Listed are 17 crystals that contain copper with their elastic constant C33, minimum optical phonon frequency and shear modulus, as calculated with PET-OMat-S in UPET 0.3.1.

```json
[
  {"crystal": "Ba2La2CuO6 (I4/mmm)", "C33 (GPa)": 124.5, "min. optical phonon at Γ (cm⁻¹)": -45.5, "shear modulus (GPa)": 42},
  {"crystal": "Cu3Ag2BrCl4 (R3m)", "C33 (GPa)": 73.3, "min. optical phonon at Γ (cm⁻¹)": 18.0, "shear modulus (GPa)": 9},
  {"crystal": "Cs4CuRhC4 (P-3m1)", "C33 (GPa)": 198.6, "min. optical phonon at Γ (cm⁻¹)": 35.9, "shear modulus (GPa)": 11},
  {"crystal": "Zn2CdCuO4 (P3m1)", "C33 (GPa)": 175.3, "min. optical phonon at Γ (cm⁻¹)": 46.4, "shear modulus (GPa)": 28},
  {"crystal": "CsCu4As3 (P4/mmm)", "C33 (GPa)": 46.4, "min. optical phonon at Γ (cm⁻¹)": 49.1, "shear modulus (GPa)": 17},
  {"crystal": "CoCu2Ag (R-3m)", "C33 (GPa)": 211.0, "min. optical phonon at Γ (cm⁻¹)": 59.4, "shear modulus (GPa)": 44},
  {"crystal": "Al4CuIr5 (P4/mmm)", "C33 (GPa)": 350.3, "min. optical phonon at Γ (cm⁻¹)": 61.4, "shear modulus (GPa)": 115},
  {"crystal": "Co3NiCu3Hg (P-6m2)", "C33 (GPa)": 248.9, "min. optical phonon at Γ (cm⁻¹)": 65.5, "shear modulus (GPa)": 52},
  {"crystal": "Cu4Ru (R-3m)", "C33 (GPa)": 269.3, "min. optical phonon at Γ (cm⁻¹)": 65.8, "shear modulus (GPa)": 64},
  {"crystal": "Li4In2CoCu (R3m)", "C33 (GPa)": 102.2, "min. optical phonon at Γ (cm⁻¹)": 67.4, "shear modulus (GPa)": 24},
  {"crystal": "Mg2AlCuSe4 (I-42m)", "C33 (GPa)": 75.1, "min. optical phonon at Γ (cm⁻¹)": 68.5, "shear modulus (GPa)": 22},
  {"crystal": "CuAgRu (P3m1)", "C33 (GPa)": 241.9, "min. optical phonon at Γ (cm⁻¹)": 74.8, "shear modulus (GPa)": 60},
  {"crystal": "AlCoCu2 (R3m)", "C33 (GPa)": 251.9, "min. optical phonon at Γ (cm⁻¹)": 91.0, "shear modulus (GPa)": 51},
  {"crystal": "TaCuRhRu (P4mm)", "C33 (GPa)": 344.1, "min. optical phonon at Γ (cm⁻¹)": 96.8, "shear modulus (GPa)": 79},
  {"crystal": "Al2Ni2CuPt (P4mm)", "C33 (GPa)": 195.0, "min. optical phonon at Γ (cm⁻¹)": 105.0, "shear modulus (GPa)": 50},
  {"crystal": "Sr2CrCuO4 (P4/mmm)", "C33 (GPa)": 153.7, "min. optical phonon at Γ (cm⁻¹)": 115.2, "shear modulus (GPa)": 66},
  {"crystal": "CuIr (P4/mmm)", "C33 (GPa)": 228.2, "min. optical phonon at Γ (cm⁻¹)": 160.5, "shear modulus (GPa)": 66}
]
```

The shear modulus ranges from 9 GPa for Cu3Ag2BrCl4 to 115 GPa for Al4CuIr5. In most cases the shear modulus is higher where the elastic constant C33 is higher. Although the elastic constant C33 of AlCoCu2 is higher than that of Sr2CrCuO4 (251.9 GPa against 153.7 GPa), its shear modulus is lower (51 GPa against 66 GPa). Imaginary phonon frequencies are listed in the table as negative values. Their presence shows that the structure is unstable in the given form.